Calculated mean nearest-neighbour distance and maximum atomic spin moment for single layers

For 6 single layers, the mean nearest-neighbour distance and maximum atomic spin moment given below were obtained from LDA calculations performed in SIESTA 5.4.2.

| crystal | mean nearest-neighbour distance (Å) | max. spin moment of an atom (μB) |
|---|---|---|
| Cr2SiGeTe6 | 2.5505 | 3.2 |
| Zn3CoBr8 | 2.5402 | 2.3 |
| CoBr2 | 2.5021 | 2.3 |
| NiC2S2N2 | 1.4218 | 1.1 |
| CoC2S2N2 | 1.4161 | 0.7 |
| NiSe | 2.3457 | 0.5 |

With 2.5505 Å, Cr2SiGeTe6 shows the largest mean nearest-neighbour distance of the crystals listed, whereas CoC2S2N2 shows the smallest mean nearest-neighbour distance, 1.4161 Å. The data show a tendency for the mean nearest-neighbour distance to be larger in crystals whose maximum atomic spin moment is larger. NiC2S2N2 and NiSe depart from this tendency. NiC2S2N2 has the larger maximum atomic spin moment (1.1 μB against 0.5 μB), yet its mean nearest-neighbour distance (1.4218 Å) is smaller than that of NiSe (2.3457 Å).